Below you'll find the band gap and lattice parameter a of 9 crystals of space group R3m that contain sulfur. Everything was calculated in SIESTA at the PW91 level. The mean atomic mass follows directly from the chemical formula, so no calculation was needed for it.

| crystal | mean atomic mass (u) | band gap (eV) | a (Å) |
|---|---|---|---|
| MgZn4S5 | 44.6 | 2.267 | 3.90 |
| CrAuS2 | 78.3 | 0.521 | 3.52 |
| CdZnS2 | 60.5 | 1.373 | 4.03 |
| Zn3Cd2TeS4 | 67.7 | 0.000 | 4.07 |
| CrCuS2 | 44.9 | 0.383 | 3.53 |
| Mg5Zn3S8 | 35.9 | 0.777 | 3.65 |
| Mg5SeS4 | 32.9 | 2.708 | 4.10 |
| Cd5SeS4 | 76.9 | 0.763 | 4.20 |
| Hg5SeS4 | 121.0 | 0.000 | 4.23 |

There's no obvious trend connecting mean atomic mass with lattice parameter a in these data.